Single layers and their computed ionisation energy and minimum direct gap

For 12 single layers I ran HSE06@PBE calculations in GPAW 26.7.0. The table shows the resulting ionisation energy and minimum direct gap. The crystal structures come from a prior PBE relaxation.

| crystal | ionisation energy (eV) | minimum direct gap (eV) |
|---|---|---|
| ZrSnF6 | 7.8 | 6.520 |
| In2S3 | 7.4 | 1.984 |
| CaPb3I8 | 7.0 | 3.806 |
| In3Se2S | 6.5 | 2.228 |
| CaH2O2 | 6.4 | 5.368 |
| Y2Te3 | 6.2 | 2.749 |
| NbReWS6 | 6.0 | 1.884 |
| MgAu2SiS4 | 5.9 | 2.822 |
| CdH2O2 | 5.9 | 3.902 |
| AlP | 5.8 | 3.459 |
| SnPbO2 | 5.3 | 3.430 |
| CaSnO2 | 4.5 | 2.749 |

The minimum direct gap tells you little about the ionisation energy in this table. I don't see a consistent pattern.